## Surface energy, density of states near the Fermi level and work function of films with (001) faces

For 13 films with (001) faces I have put together the surface energy, density of states near the Fermi level and work function below. None of these numbers are measured. They come from r2SCAN calculations run in VASP.

| crystal | crystal structure | film | surface energy (J/m²) | DOS within 0.2 eV of the Fermi level (states/eV per atom) | work function (eV) |
|---|---|---|---|---|---|
| YAs(001) | rock salt | 17.2 Å | 0.74 | 0.05 | 4.00 |
| Al(001) | fcc | 12.0 Å | 1.07 | 0.39 | 4.32 |
| MnAl12(001) | Im-3 | 3.7 Å | 1.15 | 0.47 | 4.06 |
| TiIrSi2(001) | P2_1/m | 12.0 Å | 1.88 | 0.51 | 5.00 |
| Ti2AlO5(001) | Cmcm | 4.8 Å | 1.64 | 0.56 | 3.40 |
| HfCo4Ge6(001) | I-42m | 4.3 Å | 1.59 | 0.57 | 5.05 |
| LaRhSi(001) | P2_13 | 9.5 Å | 1.43 | 0.71 | 3.18 |
| NbNi4P2(001) | P4_2/mnm | 8.8 Å | 2.20 | 0.73 | 4.70 |
| Ni3Se4(001) | C2/m | 5.3 Å | 0.71 | 0.75 | 5.42 |
| IrW(001) | Pmma | 4.8 Å | 2.59 | 0.90 | 5.15 |
| Hf2Ta3(001) | C2/m | 14.5 Å | 2.26 | 1.12 | 3.35 |
| Ti2Cu(001) | I4/mmm | 15.9 Å | 2.81 | 1.21 | 3.97 |
| Rh(001) | fcc | 9.4 Å | 2.61 | 1.47 | 5.11 |

In this table the density of states near the Fermi level and the work function show no clear relation to each other. A similar density of states near the Fermi level does not guarantee a similar work function. Ti2AlO5(001) and HfCo4Ge6(001) sit at 0.56 states/eV per atom and 0.57 states/eV per atom, yet their work function values are 3.40 eV and 5.05 eV. The work function ranges from 3.18 eV for LaRhSi(001) up to 5.42 eV for Ni3Se4(001).